Band gap and surface energy across films with (10-10) faces that contain bromine

Below you'll find band gap and surface energy for 8 films with (10-10) faces that contain bromine. These are calculated values (PBEsol, run in GPAW).

| crystal | crystal structure | film | band gap (eV) | surface energy (J/m²) |
|---|---|---|---|---|
| CsCdBr3(10-10) | P6_3/mmc | 6.6 Å | 3.23 | 0.082 |
| RbZnBr3(10-10) | P6_3/mmc | 12.7 Å | 3.19 | 0.085 |
| CsZrBr3(10-10) | P6_3/mmc | 20.7 Å | 0.00 | 0.098 |
| Cs2ScCoBr6(10-10) | P-3m1 | 6.6 Å | 0.90 | 0.102 |
| KAgBr2(10-10) | P-3m1 | 11.0 Å | 2.06 | 0.135 |
| MgSn2Br6(10-10) | P-31m | 18.5 Å | 1.85 | 0.172 |
| LiBr(10-10) | wurtzite | 10.7 Å | 4.87 | 0.185 |
| Zn6As3BrCl2(10-10) | P31m | 12.3 Å | 0.62 | 0.205 |

Of all the crystals listed, LiBr(10-10) has the largest band gap and CsZrBr3(10-10) the smallest band gap: 4.87 eV and 0.00 eV, respectively. I don't see any clear relation between the band gap and the surface energy in this table.